Computed surface energy, mean nearest-neighbour distance and density of states near the Fermi level for films with (110) faces

For 10 films with (110) faces I computed the surface energy, mean nearest-neighbour distance and density of states near the Fermi level with WC. The calculations were carried out in SIESTA, and the table summarizes the results.

```
crystal       crystal structure    film  surface energy (J/m²)  mean nearest-neighbour distance (Å)  DOS within 0.2 eV of the Fermi level (states/eV per atom)
FeN(110)            zinc blende   9.0 Å                   1.78                               1.7824                                                        0.6
TiMoN(110)               I4_1md   7.4 Å                   3.10                               1.9854                                                        0.9
FeNi(110)                P4/mmm   8.7 Å                   3.04                               2.4411                                                        0.8
ZnNi(110)                P4/mmm   9.6 Å                   2.28                               2.4443                                                        0.5
NiCu(110)                P4/mmm  14.0 Å                   2.52                               2.4447                                                        1.6
LuS(110)              rock salt   7.5 Å                   1.30                               2.6148                                                        0.4
Al3Rh(110)               P4/mmm  10.1 Å                   1.74                               2.6250                                                        0.6
LiPd2Sb(110)            Heusler   6.8 Å                   1.00                               2.6330                                                        0.4
Ti(110)                     fcc  10.0 Å                   2.23                               2.7685                                                        1.6
BaCa(110)             CsCl type  19.6 Å                   0.59                               3.8532                                                        1.4
```

The mean nearest-neighbour distance and the surface energy broadly run against each other in this table. A larger mean nearest-neighbour distance usually comes with a lower surface energy. The trend breaks down for NiCu(110) relative to FeN(110). Its mean nearest-neighbour distance is larger, at 2.4447 Å against 1.7824 Å, but its surface energy is higher, at 2.52 J/m² against 1.78 J/m². The mean surface energy is 2.61 J/m² among the 3 crystals that contain nickel and 1.68 J/m² among those that do not.